Table of ionisation energy and band gap for sheets that contain tungsten

We calculate the ionisation energy and band gap of 8 sheets that contain tungsten with PBE0@PBE, using GPAW, and collect the results in the table below. We relax the crystal structures with PBE+D3(BJ) before these calculations.

| crystal | form | ionisation energy (eV) | band gap (eV) |
|---|---|---|---|
| WMoSe4 | 4 layers | 5.41 | 2.0 |
| WMoTe4 | single layer | 5.25 | 2.3 |
| W2Se3S | 2 layers | 5.29 | 2.3 |
| WSe2 | 2 layers | 5.52 | 2.4 |
| WMoS4 | 2 layers | 5.94 | 2.4 |
| W2SeS3 | 2 layers | 6.07 | 2.5 |
| WSeS | single layer | 5.92 | 3.0 |
| WS2 | single layer | 6.27 | 3.1 |

The table shows a tendency for band gap and ionisation energy to rise together. One departure is seen for WMoTe4, whose band gap of 2.3 eV is larger than the 2.0 eV of WMoSe4, while its ionisation energy of 5.25 eV is lower than the 5.41 eV of WMoSe4. At the top of the range for ionisation energy stands WS2 with 6.27 eV. At the bottom stands WMoTe4 with 5.25 eV. Averaging the ionisation energy gives 5.90 eV over the 5 crystals that contain sulfur and 5.39 eV over the others.